The table below collects the change in volume per atom and substitution energy of 17 point defects in crystals that contain oxygen, all of which were calculated with r2SCAN in the unnamed plane-wave code.

| crystal | crystal structure | defect | change in volume (%) | substitution energy (eV) |
|---|---|---|---|---|
| ZrO2 | P4_2/nmc | Pd-doped, cell of 48 atoms | 0.507 | 10.934 |
| Ta2O5 | C2/c | In-doped, cell of 28 atoms | 2.809 | 9.100 |
| Ba2LaSbO6 | R-3 | Zn-doped, cell of 40 atoms | −3.079 | 7.744 |
| LaAlO3 | Imma | Ge-doped, cell of 40 atoms | 0.360 | 6.677 |
| SrTiO3 | I4/mcm | Ta-doped, cell of 40 atoms | 0.254 | 6.127 |
| BaCaTi2O6 | Amm2 | Cs-doped, cell of 40 atoms | 0.929 | 5.929 |
| SiO2 | P4_2/mnm | Be-doped, cell of 48 atoms | 0.009 | 5.681 |
| ZrSiO4 | I4_1/a | S-doped, cell of 24 atoms | 5.120 | 5.604 |
| LiNbO3 | R3c | La-doped, cell of 40 atoms | 4.303 | 4.563 |
| BiFeO3 | R3c | Pt-doped, cell of 40 atoms | 0.725 | 3.948 |
| ZnWO4 | P2/c | S-doped, cell of 24 atoms | 16.138 | 3.591 |
| Ti3O | P-31c | F-doped, cell of 48 atoms | 0.428 | 2.059 |
| Mg3Nb6O11 | P-3m1 | W-doped, cell of 40 atoms | −0.503 | 1.819 |
| La2O3 | Ia-3 | Lu-doped, cell of 40 atoms | −1.665 | −0.090 |
| Ba3ZnN2O | P4/mmm | P-doped, cell of 28 atoms | 4.173 | −0.424 |
| HfSn3O8 | C222 | Si-doped, cell of 48 atoms | −2.466 | −1.681 |
| NiMoO4 | P2/c | Cr-doped, cell of 24 atoms | −0.364 | −2.182 |

Within this set, S-doped ZnWO4 has the largest change in volume per atom, at 16.138 %, whereas Zn-doped Ba2LaSbO6 has the smallest change in volume per atom, at −3.079 %. No clear relation between the change in volume per atom and the substitution energy emerges from these results.

The defects considered here are neutral, and their energies refer to atoms exchanged with the pure elements.